**Work function and density of states near the Fermi level of films that contain carbon**

I used GPAW 26.7.0 with rSCAN to calculate the work function and density of states near the Fermi level of 8 films that contain carbon, and the table lists the results. I took the structures from an earlier relaxation with PBE.

| crystal | crystal structure | film | work function (eV) | DOS within 0.2 eV of the Fermi level (states/eV per atom) |
|---|---|---|---|---|
| CaC2(001) | Cmcm | 11.9 Å | 2.39 | 0.20 |
| ZrNbCN(110) | P4/mmm | 9.1 Å | 2.99 | 0.39 |
| Nb2C(10-10) | – | 8 Å, Nb at the surface | 3.38 | 0.76 |
| HfTaNbC3(110) | I4mm | 9.1 Å | 3.52 | 0.23 |
| Nb4W2C3(10-10) | – | 8 Å, W at the surface | 4.14 | 0.66 |
| MoC(11-20) | WC type | 10.2 Å | 4.32 | 0.41 |
| Si5C(11-20) | – | 7 Å, Si at the surface | 5.06 | 0.16 |
| LiC6(10-10) | P6/mmm | 7.5 Å | 5.75 | 0.27 |

No clear trend links the densities of states near the Fermi level in the table to the work functions. Of the crystals in the table, LiC6(10-10) has the largest work function (5.75 eV) and CaC2(001) the smallest (2.39 eV).